**Notes on minimum direct gap, ionisation energy and electron affinity of films that contain oxygen**

I ran RPBE calculations in VASP for 13 films that contain oxygen and collected their minimum direct gap, ionisation energy and electron affinity in the table below. Structure relaxation was done earlier, with PBE.

```
crystal          crystal structure    film  minimum direct gap (eV)  ionisation energy (eV)  electron affinity (eV)
HfO2(100)                 P4_2/nmc   3.6 Å                      3.9                    6.00                   2.103
YAlO3(11-20)                  R-3c  10.6 Å                      4.1                    6.30                   2.238
Al2O3(100)                    C2/m  17.4 Å                      4.5                    6.69                   2.418
HfTiO4(001)                   P2/c  10.3 Å                      2.2                    5.94                   3.688
SiO2(110)                   rutile   6.0 Å                      4.0                    8.01                   3.997
SiGeO4(001)                   P2/c   4.7 Å                      3.6                    7.73                   4.114
InCu3O2(0001)                 R-3m   9.8 Å                      0.2                    4.30                   4.116
PbAs2O6(11-20)               P-31m  10.0 Å                      2.9                    7.19                   4.305
AlInCdO4(11-20)                R3m   8.4 Å                      1.2                    5.66                   4.447
ZnO(110)               zinc blende   8.2 Å                      1.3                    5.78                   4.494
TiSiO4(110)                 I4_1md   4.4 Å                      3.4                    7.91                   4.574
HfSiO4(110)                  F-43m  11.7 Å                      0.7                    5.41                   4.699
SnO2(100)                 P4_2/nmc  10.8 Å                      0.6                    6.51                   6.138
```

As a rule in this table, a larger electron affinity goes together with a smaller minimum direct gap. I note TiSiO4(110) against InCu3O2(0001) as an exception: the electron affinity is 4.574 eV vs. 4.116 eV, so the electron affinity of TiSiO4(110) is larger, while its minimum direct gap, 3.4 eV, is larger than the 0.2 eV I get for InCu3O2(0001). The electron affinity is almost equal for SiGeO4(001) and InCu3O2(0001), 4.114 eV against 4.116 eV, yet the minimum direct gap differs clearly, 3.6 eV against 0.2 eV.